The table gives density of states near the Fermi level and work function for 10 films with (10-10) faces, calculated with LDA in GPAW 26.7.0. Crystal structures were relaxed with PBEsol before these calculations.

| crystal | crystal structure | film | DOS within 0.2 eV of the Fermi level (states/eV per atom) | work function (eV) |
|---|---|---|---|---|
| Pd3Te4S2(10-10) | – | 10 Å, S at the surface | 0.47 | 5.70 |
| Pd3Te4Se2(10-10) | – | 10 Å, Se at the surface | 0.41 | 5.48 |
| Ta6Nb3P2N7(10-10) | – | 14 Å, P at the surface | 0.36 | 5.11 |
| NiAs(10-10) | – | 9 Å, As at the surface | 0.68 | 5.11 |
| Ta2NbN3(10-10) | – | 14 Å, N at the surface | 0.40 | 4.91 |
| AlCu(10-10) | R-3m | 6.4 Å | 0.32 | 4.49 |
| ZrTaC2(10-10) | R-3m | 5.6 Å | 0.56 | 4.36 |
| TiC(10-10) | P6_3/mmc | 12.4 Å | 0.14 | 4.02 |
| Ta2C(10-10) | CdI2 type | 13.4 Å | 0.65 | 3.92 |
| BaMg2(10-10) | – | 11 Å, Mg at the surface | 0.97 | 2.66 |

Knowing the density of states near the Fermi level of a crystal in this table says little about its work function. Of the crystals listed, BaMg2(10-10) has the highest density of states near the Fermi level (0.97 states/eV per atom). The lowest belongs to TiC(10-10) (0.14 states/eV per atom).